## Computed net spin moments per atom across crystals of space group R-3

Calculations with PBE+U in GPAW gave the net spin moments per atom shown here. The set covers 10 crystals of space group R-3. Structures come from an earlier relaxation with PBEsol. The column of mean atomic mass needs no calculation. The formula fixes it.

```
crystal    net moment per atom (μB)  mean atomic mass (u)
MnGeO3                         0.00                    35
MnCoO3                         0.00                    32
LiVF3                          0.00                    23
Li8VO6                         0.07                    13
La2AlRuO6                      0.10                    50
La2MnFeO6                      0.10                    48
Li8CrO6                        0.13                    14
La2AlFeO6                      0.50                    46
CoNiO3                         0.60                    33
TiFeO3                         0.80                    30
```

Plotted against the mean atomic mass, the net spin moment per atom shows no clear pattern. Group 1: the 3 crystals that contain iron, mean net spin moment per atom 0.47 μB. Group 2: all others, mean net spin moment per atom 0.13 μB.